The table below gives the mean nearest-neighbour distance, bulk modulus, elastic constant C13 and elastic constant C44 of 9 crystals that contain silicon, all calculated with PET-MAD-S 1.6 in UPET.

```json
[
  {"crystal": "Si4GeC5 (I-4m2)", "mean nearest-neighbour distance (Å)": 1.8990, "bulk modulus (GPa)": 201.29, "C13 (GPa)": 124.78, "C44 (GPa)": 225},
  {"crystal": "Si7C (I-42m)", "mean nearest-neighbour distance (Å)": 2.0930, "bulk modulus (GPa)": 107.30, "C13 (GPa)": 72.69, "C44 (GPa)": 89},
  {"crystal": "Nb2CuAuSi4 (P-4m2)", "mean nearest-neighbour distance (Å)": 2.5773, "bulk modulus (GPa)": 145.95, "C13 (GPa)": 86.41, "C44 (GPa)": 84},
  {"crystal": "SiGe (wurtzite)", "mean nearest-neighbour distance (Å)": 2.4021, "bulk modulus (GPa)": 80.18, "C13 (GPa)": 33.36, "C44 (GPa)": 40},
  {"crystal": "Si3Ge5Pb2 (I-4m2)", "mean nearest-neighbour distance (Å)": 2.4928, "bulk modulus (GPa)": 61.28, "C13 (GPa)": 44.68, "C44 (GPa)": 39},
  {"crystal": "TaSi4Ge4C (R3m)", "mean nearest-neighbour distance (Å)": 2.2491, "bulk modulus (GPa)": 83.96, "C13 (GPa)": 68.67, "C44 (GPa)": 36},
  {"crystal": "HfSiC2 (R3m)", "mean nearest-neighbour distance (Å)": 1.9584, "bulk modulus (GPa)": 157.87, "C13 (GPa)": 92.21, "C44 (GPa)": 32},
  {"crystal": "ZrSi3Ge2C2 (P3m1)", "mean nearest-neighbour distance (Å)": 2.1177, "bulk modulus (GPa)": 126.13, "C13 (GPa)": 74.25, "C44 (GPa)": 20},
  {"crystal": "SiSn3C (R3m)", "mean nearest-neighbour distance (Å)": 2.3203, "bulk modulus (GPa)": 45.07, "C13 (GPa)": 28.56, "C44 (GPa)": 5}
]
```

There is a general tendency for the elastic constant C13 to be higher where the bulk modulus is higher. SiGe has a higher bulk modulus than Si3Ge5Pb2 (80.18 GPa against 61.28 GPa), but its elastic constant C13, 33.36 GPa, is lower than that of Si3Ge5Pb2, 44.68 GPa. The bulk modulus ranges from 45.07 GPa for SiSn3C up to 201.29 GPa for Si4GeC5.

Whether all of these crystals can be made is not something calculations like these can settle. Some of them exist only on paper.